## Computed isotopically pure lattice thermal conductivity at 300 K and minimum optical phonon frequency for a set of crystals of space group C2/m that contain oxygen

The table lists the isotopically pure lattice thermal conductivity at 300 K and minimum optical phonon frequency of 9 crystals of space group C2/m that contain oxygen, calculated with PBEsol in the unnamed code.

| crystal | lattice thermal conductivity at 300 K, single isotopes (W/(m K)) | min. optical phonon at Γ (cm⁻¹) |
|---|---|---|
| Ba2Nb2O7 | 1.8 | 58.5 |
| Sr2Nb2O7 | 3.0 | 84.5 |
| NbInO4 | 6.2 | 78.3 |
| Lu2Si2O7 | 8.9 | 89.2 |
| NbAlO4 | 15.9 | 120.3 |
| SiSn3O8 | 18.8 | 116.0 |
| TiSi3O8 | 20.2 | 123.8 |
| GeSn3O8 | 23.0 | 115.2 |
| HfSn3O8 | 23.5 | 89.9 |

The table shows a broad positive relation between isotopically pure lattice thermal conductivity at 300 K and minimum optical phonon frequency: a higher isotopically pure lattice thermal conductivity at 300 K usually accompanies a higher minimum optical phonon frequency. Counter to this, HfSn3O8 combines a higher isotopically pure lattice thermal conductivity at 300 K than NbAlO4 (23.5 W/(m K) against 15.9 W/(m K)) with a lower minimum optical phonon frequency (89.9 cm⁻¹ against 120.3 cm⁻¹).